We report the Fermi velocity, degree of spin polarisation near the Fermi level and net spin moment per atom of 11 crystals of two elements. The values were obtained from PW91 calculations in VASP 6.6.1. The crystal structures had been relaxed beforehand with a different method, PBEsol.

```
crystal   structure  mean Fermi velocity (×10⁵ m/s)  degree of spin polarisation (%)  net moment per atom (μB)
CrNi3         Fm-3m                             2.0                               26                       0.4
Fe3Pt    Cu3Au type                             3.1                               26                       2.0
NiPd           R-3m                             2.9                               76                       0.5
FeNi3    Cu3Au type                             3.0                               61                       1.2
CoPd        WC type                             3.2                               75                       1.1
CrNi3          R-3m                             2.5                               16                       0.2
CrNi3        I4/mmm                             2.4                               34                       0.3
VSe       NiAs type                             2.4                               40                       1.0
VSe        wurtzite                             2.6                               67                       1.5
CoRh        WC type                             3.3                                0                       1.1
CrNi3         P-6m2                             2.2                                9                       0.1
```

The net spin moment per atom mostly increases with the Fermi velocity, so a higher Fermi velocity usually means a larger net spin moment per atom. CoPd and VSe (wurtzite) run against this tendency. CoPd has the higher Fermi velocity of the two (3.2 ×10⁵ m/s against 2.6 ×10⁵ m/s), yet its net spin moment per atom is smaller (1.1 μB against 1.5 μB).